**Point defects in crystals that contain antimony: calculated outward shift of the neighbours and defect formation energy**

Calculations with PET-OMat-S+D3(BJ) in UPET supply the outward shift of the neighbours and defect formation energy of 12 point defects in crystals that contain antimony, and the table collects the results.

| crystal | crystal structure | defect | mean outward shift of neighbours (Å) | defect formation energy (eV) |
|---|---|---|---|---|
| LiSbBr4 | R-3m | Br vacancy (next to 3 Li), cell of 23 atoms | 0.359 | -2.594 |
| Bi2SbTe3 | P3m1 | Te-on-Sb antisite (3-fold site), cell of 36 atoms | 0.123 | -0.223 |
| BiSb3Te3S3 | – | Sb-on-S antisite (next to 2 Bi and 1 Sb), sheet, cell of 20 atoms | -0.032 | 1.097 |
| Sb2Te2Se | P1 | Se-on-Sb antisite (site 1 of 4), cell of 30 atoms | 0.055 | 1.143 |
| Sb2Te3 | R-3m | Sb vacancy, cell of 34 atoms | -0.032 | 1.156 |
| Sb4AsTe4Br | – | Te vacancy (site 1 of 4), sheet, cell of 19 atoms | -0.304 | 1.159 |
| Sb2TeSeS | R3m | Se-on-Sb antisite (6-fold site), cell of 35 atoms | -0.148 | 1.340 |
| InSb | zinc blende | In-on-Sb antisite, cell of 32 atoms | -0.028 | 1.346 |
| Ga3SbAsP | Imm2 | Sb vacancy, cell of 29 atoms | -0.527 | 1.509 |
| BiSb3Te3Se3 | R3m | Se vacancy (next to 3 Sb), cell of 29 atoms | -0.065 | 1.784 |
| SbSBr | Pnma | Br vacancy, cell of 23 atoms | 0.081 | 2.378 |
| BSbO4 | I-4 | Sb vacancy, cell of 23 atoms | 0.399 | 10.532 |

In this table, the outward shift of the neighbours and the defect formation energy show no clear relation to each other. Of all the crystals in the table, the Sb vacancy in BSbO4 has the highest defect formation energy, at 10.532 eV, whereas the Br vacancy in LiSbBr4 has the lowest defect formation energy, at -2.594 eV. These are neutral defects, and their energies are stated for the exchange of atoms with the pure elements.